# Oxygen vacancies: density of states near the Fermi level, defect formation energy and maximum shift of a host atom

Below are 9 oxygen vacancies. For each one, the table gives density of states near the Fermi level, defect formation energy and maximum shift of a host atom. The values come from r2SCAN calculations in the unnamed plane-wave code.

| crystal | crystal structure | defect | DOS within 0.4 eV of the Fermi level (states/eV per atom) | defect formation energy (eV) | max. shift of a host atom (Å) |
|---|---|---|---|---|---|
| LiNiP2O7 | C2 | O vacancy (site 4 of 4), cell of 32 atoms | 0.11 | 1.0 | 0.92 |
| TiIr2WO8 | Immm | O vacancy (next to 1 Ir, 1 Ti and 1 W), cell of 23 atoms | 0.15 | 3.8 | 0.61 |
| Ba3FeBi2O9 | P-3m1 | O vacancy (next to 1 Fe), cell of 29 atoms | 0.06 | 1.5 | 0.51 |
| YWO4 | Cmmm | O vacancy (3-fold site), cell of 23 atoms | 0.25 | 6.1 | 0.37 |
| TiNbRu2O8 | Cmmm | O vacancy (next to 1 Nb, 1 Ru and 1 Ti), cell of 23 atoms | 0.33 | 4.4 | 0.36 |
| Ba2NbFeO6 | P4/mmm | O vacancy (next to 1 Fe and 1 Nb), cell of 29 atoms | 0.17 | 4.5 | 0.16 |
| Ca3InO | Pm-3m | O vacancy, cell of 34 atoms | 0.56 | 6.7 | 0.13 |
| Sr2AlMoO6 | Fm-3m | O vacancy, cell of 39 atoms | 0.24 | 5.5 | 0.13 |
| CaNi3O4 | Pm-3n | O vacancy, cell of 31 atoms | 0.38 | 4.5 | 0.05 |

Sort the crystals by maximum shift of a host atom. The density of states near the Fermi level then mostly falls along the list. So a larger maximum shift of a host atom tends to go with a lower density of states near the Fermi level. The tendency does not hold for the O vacancy in YWO4 and the O vacancy in Ba2NbFeO6. The maximum shift of a host atom is 0.37 Å for the O vacancy in YWO4 and 0.16 Å for the O vacancy in Ba2NbFeO6. The density of states near the Fermi level is 0.25 states/eV per atom for the O vacancy in YWO4 and 0.17 states/eV per atom for the O vacancy in Ba2NbFeO6, so higher for the O vacancy in YWO4. The O vacancy in Ca3InO has the highest density of states near the Fermi level, at 0.56 states/eV per atom. The O vacancy in Ba3FeBi2O9 has the lowest, at 0.06 states/eV per atom. All defects here are neutral. The energies refer to exchanging atoms with the pure elements.